Calculated values of density and volume per atom for a set of crystals of three elements

This table collects 9 crystals of three elements. Their density and volume per atom were calculated with UPET at the PET-OMat-S level. Mean atomic masses are taken from the formulas and are not part of the calculated output.

| crystal | structure | density (g/cm³) | mean atomic mass (u) | volume per atom (Å³) |
|---|---|---|---|---|
| LiNiO2 | Fd-3m | 4.680 | 24 | 8.66 |
| SrCaO2 | Pnma | 4.078 | 40 | 16.26 |
| Co2RuO4 | Imma | 6.483 | 40 | 10.35 |
| AlIn2N3 | C2/m | 7.061 | 50 | 11.71 |
| Mg2TeS | R3m | 3.045 | 52 | 28.39 |
| Fe3CoNi3 | Imm2 | 8.554 | 58 | 11.16 |
| ScSi4Sn3 | Pm-3m | 4.817 | 64 | 22.12 |
| Cu2AgSn | Pmmn | 9.092 | 88 | 16.15 |
| HoRu2Ge2 | I4/mmm | 9.551 | 102 | 17.82 |

If you sort by density, HoRu2Ge2 comes out on top with 9.551 g/cm³, while Mg2TeS sits at the bottom with 3.045 g/cm³. Crystals with a higher mean atomic mass tend to have a higher density as well, though not in every case.

The trend does not hold for Mg2TeS and Co2RuO4. Mg2TeS has a higher mean atomic mass than Co2RuO4 (52 u and 40 u). Its density of 3.045 g/cm³ is still lower than the 6.483 g/cm³ of Co2RuO4. Why is Mg2TeS less dense than Co2RuO4 despite its heavier atoms? Each atom occupies more space (28.39 Å³ against 10.35 Å³), and that outweighs the extra mass. ScSi4Sn3 likewise does not follow the tendency when set against AlIn2N3. With 64 u, its mean atomic mass is higher than the 50 u of AlIn2N3, while its density is lower, at 4.817 g/cm³ compared with 7.061 g/cm³. Although its atoms are heavier, ScSi4Sn3 is the less dense of the two because they take up more room, 22.12 Å³ per atom against 11.71 Å³ for AlIn2N3.